For 16 crystals of space group I4/m, the mean nearest-neighbour distance and maximum atomic spin moment were calculated in the unnamed plane-wave code at the r2SCAN level and are listed in the table. Mean atomic masses come directly from the formulas, not from the calculations.

```
crystal    mean nearest-neighbour distance (Å)  max. spin moment of an atom (μB)  mean atomic mass (u)
Sr2NiTeO6                                 2.07                             1.668                 45.75
Mg4CuO5                                   2.09                             0.651                 24.08
TaFePb2O6                                 2.13                             4.088                 74.72
Sr2RuSnO6                                 2.11                             1.126                 49.10
Sr2ZrRuO6                                 2.12                             1.268                 46.35
Sr2MgReS6                                 2.51                             0.760                 57.81
VO2                                       1.84                             0.844                 27.65
Ca2LiRuO6                                 1.99                             0.627                 28.42
Sr2CaRuO6                                 2.08                             1.207                 41.24
CrPt4                                     2.76                             3.221                166.46
La2ScTiO6                                 2.11                             0.508                 46.66
Ca2TiRuO6                                 2.04                             1.118                 32.51
Sr2TiRuO6                                 2.10                             1.123                 42.02
Mg4VO5                                    2.09                             2.360                 22.82
Co4W                                      2.44                             1.484                 83.91
Sr2NiWO6                                  2.07                             1.671                 51.38
```

The mean nearest-neighbour distance is largest for CrPt4 and smallest for VO2, with values of 2.76 Å and 1.84 Å. Sorting by mean nearest-neighbour distance roughly sorts by mean atomic mass too: a larger mean nearest-neighbour distance mostly goes with a higher mean atomic mass. Compare Sr2TiRuO6 and Sr2NiWO6: the mean nearest-neighbour distance of Sr2TiRuO6 is larger (2.10 Å against 2.07 Å), while its mean atomic mass of 42.02 u is lower than the 51.38 u of Sr2NiWO6. Mg4VO5 and Ca2TiRuO6 form a further exception. Mg4VO5's mean nearest-neighbour distance is larger, at 2.09 Å against 2.04 Å, and still its mean atomic mass is lower: 22.82 u against 32.51 u for Ca2TiRuO6.